## Crystals of two elements: effective electron mass and minimum direct gap

For this part of the report we calculated the effective electron mass and minimum direct gap of 7 crystals of two elements using rev-vdW-DF2 in VASP, and the results are collected in the table. For the crystal structures we relied on a previous relaxation done with r2SCAN. Unlike the other columns, the mean atomic mass is taken from the formula and not from the calculations.

| crystal | electron mass (mₑ) | mean atomic mass (u) | minimum direct gap (eV) |
|---|---|---|---|
| CO2 (P6_222) | 1.206 | 14.67 | 6.455 |
| SiO2 (P6_222) | 0.528 | 20.03 | 5.717 |
| HfO2 (Pca2_1) | 1.824 | 70.16 | 4.609 |
| PbCl2 (Pnma) | 0.944 | 92.70 | 3.910 |
| GeO2 (P6_222) | 0.388 | 34.88 | 3.405 |
| SnO2 (P6_222) | 0.346 | 50.24 | 2.001 |
| PbS (rock salt) | 0.148 | 119.63 | 0.401 |

In general, the minimum direct gap and the effective electron mass go up together, although not in every case. CO2 and HfO2 depart from this pattern. The minimum direct gap is larger for CO2 (6.455 eV) than for HfO2 (4.609 eV), yet the effective electron mass of CO2, at 1.206 mₑ, is smaller than the 1.824 mₑ found for HfO2. CO2 comes out with the largest minimum direct gap in the table, 6.455 eV, while PbS has the smallest, 0.401 eV.